**Table of minimum direct gaps for crystals that contain sulfur**

The table lists the minimum direct gaps of 10 crystals that contain sulfur, calculated with HSE06@PBE in GPAW 26.7.0. The geometries used here come from earlier relaxations with LDA. No calculation is needed for the mean atomic mass, since the formula determines it.

```
crystal            mean atomic mass (u)  minimum direct gap (eV)
NaAu3S2 (Fd-3m)                  113.00                    0.892
Cd8Se7S (Pm)                      92.76                    1.568
NaAg2SbS4 (I-42m)                 61.09                    1.647
AgGaS2 (I-42d)                    60.43                    2.136
CdS (P6_3mc)                      72.23                    2.136
LuAlGa2S6 (R3)                    53.38                    2.198
Mg3ZnS4 (P4/mmm)                  33.32                    2.757
K3NaS2 (Fd-3m)                    34.07                    2.832
Ga2S3 (Cc)                        47.13                    3.065
BeGaAgS3 (P-1)                    47.13                    3.183
```

There is a tendency for the mean atomic mass to be lower when the minimum direct gap is larger. BeGaAgS3 and Mg3ZnS4 go against this tendency. BeGaAgS3 has the larger minimum direct gap (3.183 eV against 2.757 eV), yet its mean atomic mass is higher: 47.13 u against 33.32 u.